The following table reports calculated values of the transverse speed of sound, mean nearest-neighbour distance and Young's modulus for 15 crystals that contain antimony, obtained at the PBEsol level in the unnamed code.

```json
[
  {"crystal": "BaNa2CdSb2", "structure": "Pmc2_1", "transverse speed of sound (km/s)": 1.68, "mean nearest-neighbour distance (Å)": 3.123, "Young's modulus (GPa)": 35.98},
  {"crystal": "NaLuRhSb", "structure": "F-43m", "transverse speed of sound (km/s)": 2.23, "mean nearest-neighbour distance (Å)": 2.888, "Young's modulus (GPa)": 120.87},
  {"crystal": "PdSb", "structure": "NiAs type", "transverse speed of sound (km/s)": 1.93, "mean nearest-neighbour distance (Å)": 2.741, "Young's modulus (GPa)": 95.51},
  {"crystal": "In2Ni2SnSb", "structure": "P-4m2", "transverse speed of sound (km/s)": 2.10, "mean nearest-neighbour distance (Å)": 2.661, "Young's modulus (GPa)": 96.73},
  {"crystal": "AlGa3Sb2As2", "structure": "Cmm2", "transverse speed of sound (km/s)": 2.61, "mean nearest-neighbour distance (Å)": 2.523, "Young's modulus (GPa)": 87.33},
  {"crystal": "V4Fe4Bi3Sb", "structure": "P-43m", "transverse speed of sound (km/s)": 1.81, "mean nearest-neighbour distance (Å)": 2.509, "Young's modulus (GPa)": 90.97},
  {"crystal": "Al2Ga2Sb3P", "structure": "Cmm2", "transverse speed of sound (km/s)": 2.68, "mean nearest-neighbour distance (Å)": 2.506, "Young's modulus (GPa)": 83.51},
  {"crystal": "GaIn3SbP3", "structure": "R3m", "transverse speed of sound (km/s)": 2.46, "mean nearest-neighbour distance (Å)": 2.491, "Young's modulus (GPa)": 77.83},
  {"crystal": "Ga4SbAs2P", "structure": "P3m1", "transverse speed of sound (km/s)": 2.72, "mean nearest-neighbour distance (Å)": 2.444, "Young's modulus (GPa)": 95.62},
  {"crystal": "Ga6SbP5", "structure": "P3m1", "transverse speed of sound (km/s)": 3.06, "mean nearest-neighbour distance (Å)": 2.378, "Young's modulus (GPa)": 106.54},
  {"crystal": "Zn2Ge2SbP3", "structure": "C2", "transverse speed of sound (km/s)": 3.04, "mean nearest-neighbour distance (Å)": 2.374, "Young's modulus (GPa)": 109.09},
  {"crystal": "AlB2SbAs2", "structure": "P3m1", "transverse speed of sound (km/s)": 3.69, "mean nearest-neighbour distance (Å)": 2.200, "Young's modulus (GPa)": 162.16},
  {"crystal": "GaB2SbAs2", "structure": "P3m1", "transverse speed of sound (km/s)": 3.52, "mean nearest-neighbour distance (Å)": 2.143, "Young's modulus (GPa)": 167.77},
  {"crystal": "BaSrAgSbO6", "structure": "I-4", "transverse speed of sound (km/s)": 2.37, "mean nearest-neighbour distance (Å)": 2.130, "Young's modulus (GPa)": 100.30},
  {"crystal": "LaAl2SbO6", "structure": "P4/mmm", "transverse speed of sound (km/s)": 4.43, "mean nearest-neighbour distance (Å)": 2.023, "Young's modulus (GPa)": 316.59}
]
```

In most of these crystals a larger mean nearest-neighbour distance is matched by a lower transverse speed of sound, although this holds as a tendency rather than a rule. One departure from the trend concerns Ga4SbAs2P and BaSrAgSbO6. Although the mean nearest-neighbour distance of Ga4SbAs2P is larger, at 2.444 Å compared with 2.130 Å, its transverse speed of sound is higher, 2.72 km/s against 2.37 km/s. A further exception is found in NaLuRhSb and V4Fe4Bi3Sb: NaLuRhSb has the larger mean nearest-neighbour distance (2.888 Å against 2.509 Å), yet its transverse speed of sound of 2.23 km/s is higher than the 1.81 km/s of V4Fe4Bi3Sb.